## Films that contain germanium: ionisation energy, surface energy and electron affinity

This table covers 8 films that contain germanium. For each crystal it gives the ionisation energy, surface energy and electron affinity. The values come from calculations with PBE in CP2K.

\begin{tabular}{lrrrrr}
\hline
crystal & crystal structure & film & ionisation energy (eV) & surface energy (J/m²) & electron affinity (eV) \\
\hline
Al4GeO8(001) & C2/m & 22.8 Å & 6.79 & 1.5 & 4.931 \\
Si2GeC(010) & Cm & 6.9 Å & 5.09 & 1.0 & 4.752 \\
Na2ZnGeO4(010) & C2/m & 7.6 Å & 4.33 & 0.8 & 3.100 \\
Si4GeC(11-20) & P3m1 & 3.6 Å & 4.86 & 0.8 & 4.340 \\
Ge3C(11-20) & R3m & 7.3 Å & 4.19 & 0.6 & 4.160 \\
Ge3N4(0001) & P6\_3/m & 6.2 Å & 6.20 & 1.8 & 5.184 \\
GeO2(001) & rutile & 10.2 Å & 7.05 & 1.9 & 6.691 \\
ZnGeN2(010) & Pna2\_1 & 6.5 Å & 5.96 & 1.5 & 4.408 \\
\hline
\end{tabular}

Crystals with a higher surface energy mostly have a higher ionisation energy as well. An exception is Ge3N4(0001). Its surface energy of 1.8 J/m² is higher than the 1.5 J/m² of Al4GeO8(001). Its ionisation energy of 6.20 eV is lower than the 6.79 eV of Al4GeO8(001). GeO2(001) has the highest surface energy, with 1.9 J/m². Ge3C(11-20) has the lowest, with 0.6 J/m².